Crystals of three elements: band gaps

Here we look at 14 crystals of three elements. Their band gaps were calculated in VASP 6.6.1 with G0W0@PBEsol, and the table below shows the results. All calculations start from structures that were relaxed with LDA in a previous step. The mean atomic mass is included for comparison. It follows from the formula rather than from any calculation.

```
crystal          structure  mean atomic mass (u)  band gap (eV)
MgZnSe2                R3m                  61.9          2.975
Al3BN4                P3m1                  18.5          6.033
LiGaO2                R-3m                  27.2          6.662
BaTiO3    cubic perovskite                  46.6          3.306
Hf3SnO8              P-4m2                  65.2          4.241
CaZnO2                P3m1                  34.4          3.179
TaVO5                   Pm                  44.6          2.122
Na3ClO               Pm-3m                  24.1          4.406
AlBAs2                 R3m                  46.9          0.988
Y3InN4                Cmmm                  54.7          1.455
AlB2N3              P6_3mc                  15.1          5.256
Al3Sb2As              Imm2                  66.6          1.581
GaAlN2               P-4m2                  31.2          4.564
InCuO2            P6_3/mmc                  52.6          1.637
```

There is a general tendency in the table for the band gap to decrease as the mean atomic mass increases. Contrary to this tendency, Hf3SnO8 has a higher mean atomic mass than TaVO5 (65.2 u against 44.6 u), while its band gap is larger (4.241 eV against 2.122 eV). Compare BaTiO3 and AlBAs2: their mean atomic mass is almost the same (46.6 u and 46.9 u), but their band gap clearly differs, 3.306 eV against 0.988 eV. The band gap ranges from 0.988 eV for AlBAs2 up to 6.662 eV for LiGaO2.